## Computed values of volume per atom and density for crystals that contain tellurium

Values of volume per atom and density are given for 10 crystals that contain tellurium. All were obtained from PBE calculations performed with GPAW.

| crystal | volume per atom (Å³) | density (g/cm³) |
|---|---|---|
| PbTe (rock salt) | 35.1 | 7.9 |
| InTe (rock salt) | 30.9 | 6.5 |
| HgTe (zinc blende) | 36.7 | 7.4 |
| HfTe2 (CdI2 type) | 32.3 | 7.4 |
| PtTe2 (CdI2 type) | 25.8 | 9.7 |
| TiTe (rock salt) | 22.4 | 6.5 |
| BeTe (zinc blende) | 22.8 | 5.0 |
| PdTe2 (CdI2 type) | 25.2 | 7.9 |
| CdTe (zinc blende) | 36.0 | 5.5 |
| PdTe (NiAs type) | 22.0 | 8.8 |

No clear relation between the density and the volume per atom is apparent in the table. A crystal's density follows from two quantities, the mean atomic mass and the volume per atom, as their ratio. Taking the mass in u and the volume in Å³, a factor of 1.6605 yields g/cm³. The 3 crystals that have the zinc-blende structure have a mean density of 6.0 g/cm³, the others a mean of 7.8 g/cm³. PtTe2 has the highest density in the table, 9.7 g/cm³. The lowest value, 5.0 g/cm³, belongs to BeTe.